## Crystals that contain yttrium: formation energies

The numbers below are calculated, not measured. They give formation energies for 7 crystals that contain yttrium, from PBEsol runs in GPAW 26.7.0. The mean atomic mass isn't a calculated result. It follows from the formula.

```
crystal,structure,formation energy (eV/atom),mean atomic mass (u)
KYAu10,P6/mmm,-0.25,174.81
YFePt4,P-6m2,-0.51,154.18
LaY2,P-6m2,0.03,105.57
Y5Ni2Bi,I4/mcm,-0.49,96.36
Y2InN3,C2/m,-1.18,55.78
LaYSc2O6,P4/mmm,-3.29,41.37
LaY2Al3O9,Cm,-3.14,36.11
```

If you sort by mean atomic mass, the formation energy mostly rises along with it. A higher mean atomic mass tends to mean a higher formation energy. The trend breaks for KYAu10 and LaY2. Their mean atomic masses are 174.81 u and 105.57 u, their formation energies -0.25 eV/atom and 0.03 eV/atom. So KYAu10 has the higher mean atomic mass but a lower formation energy. Of all these crystals, LaY2 has the highest formation energy and LaYSc2O6 the lowest. The values are 0.03 eV/atom and -3.29 eV/atom.